Computed density of states near the Fermi level and mean nearest-neighbour distance in crystals that contain copper

I ran HSEsol calculations in the unnamed plane-wave code for 12 crystals that contain copper, and the table gives the resulting density of states near the Fermi level and mean nearest-neighbour distance. I took the mean atomic mass directly from the formula, as it did not come out of the calculations.

| crystal | DOS within 0.2 eV of the Fermi level (states/eV per atom) | mean atomic mass (u) | mean nearest-neighbour distance (Å) |
|---|---|---|---|
| Cu3Au (P6_3/mmc) | 0.244 | 96.9 | 2.58 |
| Cu3Ir (P6_3/mmc) | 0.516 | 95.7 | 2.57 |
| Cu3Pd (P6_3/mmc) | 0.238 | 74.3 | 2.56 |
| Cu3Ge (P6_3/mmc) | 0.216 | 65.8 | 2.56 |
| BaNiCu2 (R3m) | 0.397 | 80.8 | 2.55 |
| Y3CuN (Pm-3m) | 1.161 | 68.9 | 2.55 |
| Ti3Co2Cu (P4/mmm) | 0.843 | 54.2 | 2.54 |
| Al3NiCuIr (P4mm) | 0.134 | 65.9 | 2.51 |
| Al2Ni5Cu (I4/mmm) | 0.445 | 51.4 | 2.46 |
| Al3NiCuRu (Amm2) | 0.365 | 50.7 | 2.43 |
| Al3NiCuRh (Amm2) | 0.256 | 51.0 | 2.42 |
| Al3CoNiCu (Amm2) | 0.310 | 43.7 | 2.37 |

The smallest mean nearest-neighbour distance belonged to Al3CoNiCu (2.37 Å) and the largest mean nearest-neighbour distance to Cu3Au (2.58 Å). There was a general tendency for a larger mean nearest-neighbour distance to go with a higher mean atomic mass. This did not hold for Cu3Ge compared with BaNiCu2. With a larger mean nearest-neighbour distance of 2.56 Å against 2.55 Å, Cu3Ge still had a lower mean atomic mass, 65.8 u against 80.8 u.